### Calculated volume per atom, minimum direct gap and effective hole mass of crystals that contain oxygen

The following values of volume per atom, minimum direct gap and effective hole mass were calculated for 11 crystals that contain oxygen with PBEsol, using VASP. No calculation is involved in the mean atomic mass, which is determined by the formula.

| crystal | structure | volume per atom (Å³) | minimum direct gap (eV) | mean atomic mass (u) | hole mass (mₑ) |
|---|---|---|---|---|---|
| HgGeH2O4 | Pmc2_1 | 9.66 | 0.4 | 42.40 | 1.690 |
| NbSi2BiO8 | I-4m2 | 11.54 | 1.0 | 40.50 | 0.554 |
| AgAu3O2 | R-3m | 17.21 | 1.1 | 121.80 | 0.297 |
| In4CO4 | Cmc2_1 | 18.47 | 1.1 | 59.48 | 0.513 |
| Ti2SnPbO6 | Amm2 | 12.40 | 1.5 | 51.76 | 0.453 |
| HfSi3O8 | P2/m | 8.94 | 1.8 | 32.56 | 1.608 |
| Ti2TlSbO6 | Amm2 | 12.55 | 1.9 | 51.79 | 0.585 |
| CeHfO4 | C2/c | 12.47 | 1.9 | 63.77 | 1.829 |
| ZrHfTiO6 | P3m1 | 10.18 | 2.0 | 45.95 | 0.704 |
| TaInO4 | Cmmm | 12.38 | 2.4 | 59.96 | 1.912 |
| Ga4SiO8 | C2/m | 10.55 | 2.6 | 33.46 | 3.382 |

Of the crystals listed, In4CO4 has the largest volume per atom (18.47 Å³) and HfSi3O8 the smallest volume per atom (8.94 Å³). Crystals with a higher mean atomic mass tend to have a larger volume per atom. The tendency does not hold for HgGeH2O4 and Ga4SiO8. Although HgGeH2O4 has the higher mean atomic mass, 42.40 u compared with 33.46 u, its volume per atom of 9.66 Å³ is smaller than the 10.55 Å³ of Ga4SiO8. The tendency also fails for CeHfO4 relative to In4CO4. With a higher mean atomic mass of 63.77 u compared with 59.48 u, CeHfO4 nevertheless shows a smaller volume per atom, 12.47 Å³ against 18.47 Å³. In4CO4 and TaInO4 match closely in mean atomic mass (59.48 u, 59.96 u) but not in volume per atom (18.47 Å³, 12.38 Å³).

Calculations of this kind say nothing about whether each of these crystals can be prepared. Several are hypothetical.